## Crystals that contain lithium: calculated formation energy, volume per atom and maximum atomic spin moment

The following table reports the formation energy, volume per atom and maximum atomic spin moment of 8 crystals that contain lithium. All values were computed at the PBE+U level with VASP.

```
crystal,structure,formation energy (eV/atom),volume per atom (Å³),max. spin moment of an atom (μB)
SrLiEuPb3,Fmmm,-0.39,31.6,6.76
Na3LiFeO3,Cc,-1.65,14.1,3.67
K2LiVF6,R-3m,-3.22,13.7,1.89
LiLa4CrO8,Cmmm,-3.40,13.4,2.83
Na6Li2Ni5O10,Cm,-1.38,12.5,1.08
LiHfNiO4,Cmcm,-2.34,11.3,1.57
Li4Nb3V5O16,Cm,-2.64,11.1,2.43
Li3Ni3SiO8,P2/m,-1.85,9.0,1.21
```

Of all entries, SrLiEuPb3 shows the largest volume per atom, 31.6 Å³, and Li3Ni3SiO8 the smallest, 9.0 Å³. There is a tendency for the maximum atomic spin moment to increase along with the volume per atom: crystals with a larger volume per atom mostly have a larger maximum atomic spin moment. One departure from the trend involves Na6Li2Ni5O10 and Li4Nb3V5O16: Na6Li2Ni5O10 has the larger volume per atom of the two (12.5 Å³ versus 11.1 Å³) but the smaller maximum atomic spin moment (1.08 μB versus 2.43 μB).